Crystals of three elements: mean nearest-neighbour distance, effective hole mass and minimum direct gap

The table below lists the mean nearest-neighbour distance, effective hole mass and minimum direct gap of 7 crystals of three elements, as calculated with LDA in CP2K. The mean atomic mass in the table is not a result of the calculations but follows from the formula.

| crystal | structure | mean nearest-neighbour distance (Å) | hole mass (mₑ) | minimum direct gap (eV) | mean atomic mass (u) |
|---|---|---|---|---|---|
| Al3BN4 | Cm | 1.7168 | 0.84 | 4.2 | 18.47 |
| Si2GeC | I-42d | 2.0268 | 0.87 | 0.5 | 35.20 |
| Al5InP6 | C222 | 2.3635 | 0.36 | 1.5 | 36.30 |
| Al3InP4 | P-4m2 | 2.3750 | 0.30 | 1.5 | 39.96 |
| AlGa5P6 | P31m | 2.3382 | 0.27 | 1.4 | 46.79 |
| ZnSnN2 | R-3m | 2.2028 | 0.62 | 0.8 | 53.03 |
| Ca2PI | R-3m | 2.9267 | 0.60 | 1.7 | 59.51 |

Ca2PI is found to have the largest mean nearest-neighbour distance in the table (2.9267 Å), while Al3BN4 has the smallest (1.7168 Å). As a rule, the crystals with the higher mean atomic mass are also those with the larger mean nearest-neighbour distance. This does not hold for ZnSnN2 and Al5InP6. The mean atomic mass of ZnSnN2 is higher (53.03 u against 36.30 u), but its mean nearest-neighbour distance is smaller (2.2028 Å against 2.3635 Å).